Computed c-axis product of resistivity and mean free path, volume per atom and density of selected crystals of space group P-6m2

We calculated the c-axis product of resistivity and mean free path, volume per atom and density of 8 crystals of space group P-6m2 with PBEsol, using VASP. The results are summarized in the table.

| crystal | c-axis product of resistivity and mean free path (×10⁻¹⁶ Ω m²) | volume per atom (Å³) | density (g/cm³) |
|---|---|---|---|
| FeCo2Ni | 7.9 | 10.54 | 9.2 |
| Co2NiIr | 7.6 | 11.68 | 13.1 |
| PtRu | 15.4 | 14.21 | 17.3 |
| FeCo2Pd | 10.7 | 11.82 | 9.8 |
| FeCo2Pt | 12.4 | 12.08 | 12.7 |
| TiAl | 12.5 | 16.34 | 3.8 |
| SrAlSi | 24.8 | 24.17 | 3.3 |
| HfTi | 20.5 | 19.17 | 9.8 |

As a rule, the volume per atom is larger where the c-axis product of resistivity and mean free path is larger, though the trend is not strict. For FeCo2Ni and Co2NiIr, the relation is reversed. The c-axis product of resistivity and mean free path of FeCo2Ni is larger (7.9 ×10⁻¹⁶ Ω m² against 7.6 ×10⁻¹⁶ Ω m²), but its volume per atom is smaller (10.54 Å³ against 11.68 Å³).